All entries are calculated values: the electron affinity, ionisation energy, surface energy and band gap of 6 films that contain nitrogen, computed with PBEsol using VASP 6.6.1.

\begin{tabular}{lrrrrrr}
\hline
crystal & crystal structure & film & electron affinity (eV) & ionisation energy (eV) & surface energy (J/m²) & band gap (eV) \\
\hline
InAlN2(010) & Cm & 5.0 Å & 4.47 & 5.3 & 1.8 & 0.8 \\
Al2In2PN3(010) & Cm & 7.0 Å & 4.41 & 5.5 & 1.0 & 1.1 \\
BN(110) & zinc blende & 19.1 Å & 4.29 & 6.7 & 3.2 & 2.4 \\
Sc3In2N5(100) & C2/m & 18.6 Å & 3.55 & 3.8 & 2.9 & 0.3 \\
ScAlN2(010) & C2/m & 7.6 Å & 3.19 & 3.9 & 2.9 & 0.7 \\
AlGaB2N4(11-20) & P3m1 & 7.2 Å & 2.96 & 5.1 & 0.9 & 2.2 \\
\hline
\end{tabular}

The largest band gap in the table belongs to BN(110) (2.4 eV), the smallest band gap to Sc3In2N5(100) (0.3 eV). A larger band gap is, for most entries, accompanied by a higher ionisation energy. Compared with InAlN2(010), AlGaB2N4(11-20) combines a larger band gap (2.2 eV versus 0.8 eV) with a lower ionisation energy (5.1 eV versus 5.3 eV), contrary to the tendency stated above. For the crystals that contain indium, 3 in number, the band gap averages 0.7 eV. The others average 1.8 eV.